r2SCAN calculations in VASP supplied the maximum atomic spin moments of the 14 crystals of space group Cccm in the following table. The crystal structures had been relaxed beforehand with PBE+U. The mean atomic mass is fixed by the composition and is not an outcome of the calculations.

```
crystal    mean atomic mass (u)  max. spin moment of an atom (μB)
NaMnAgO2                     44                              4.23
RbLiNiO2                     37                              1.54
CsVW2O9                      54                              0.00
KNaNiO2                      31                              1.59
CsTlCoO2                     86                              2.54
RbLiCoO2                     37                              2.49
KFeAgO2                      47                              3.79
CsNaMnO2                     49                              4.33
LiNi2SnF9                    32                              1.76
CaFeCO4                      25                              3.55
RbCoAgO2                     57                              2.52
RbFeAgO2                     56                              3.80
KNiAgO2                      48                              1.58
RbNaMnO2                     39                              4.32
```

Whether the mean atomic mass is high or low tells little about the maximum atomic spin moment of these crystals. Dividing the table by whether the crystals contain manganese gives a mean maximum atomic spin moment of 4.29 μB for the 3 that do and 2.29 μB for those that do not. The maximum atomic spin moment ranges from 0.00 μB for CsVW2O9 to 4.33 μB for CsNaMnO2.